Calculated minimum direct gap, electron affinity and ionisation energy for films that contain silicon

10 films that contain silicon with their minimum direct gap, electron affinity and ionisation energy, calculated with LDA in CP2K 2026.2. Prior structure relaxation: PBEsol.

```
crystal          crystal structure             film  minimum direct gap (eV)  electron affinity (eV)  ionisation energy (eV)
Si4GeSn(010)                  Imm2  6.0 Å, H-capped                    1.120                     3.4                   4.550
SiGe3Sn2(11-20)               P3m1  6.3 Å, H-capped                    1.514                     3.3                   4.562
Si2Ge3Sn(11-20)               P3m1  6.1 Å, H-capped                    1.513                     3.1                   4.577
Si3Ge4C(010)                    Cm            9.4 Å                    0.297                     4.7                   4.888
SiGeSn2(11-20)                 R3m  4.3 Å, H-capped                    1.986                     3.1                   4.910
Si2GeC(100)                 Pmn2_1            6.8 Å                    0.767                     4.6                   4.942
Si2GeSn(11-20)                P3m1  6.1 Å, H-capped                    2.430                     3.2                   5.029
MgSiP2(110)                  I-42d            8.1 Å                    1.082                     4.5                   5.595
CsRbSiI5Br(010)               Imm2            4.0 Å                    0.881                     4.8                   5.657
SiGeN2O(100)                  P2_1            4.8 Å                    2.882                     4.5                   7.293
```

SiGeN2O(100) tops the table in minimum direct gap with 2.882 eV, and Si3Ge4C(010) comes last with 0.297 eV. Mostly, a crystal with a larger electron affinity has a smaller minimum direct gap. An exception is SiGeN2O(100): its electron affinity is larger than that of Si2Ge3Sn(11-20) (4.5 eV against 3.1 eV), yet its minimum direct gap is larger (2.882 eV against 1.513 eV).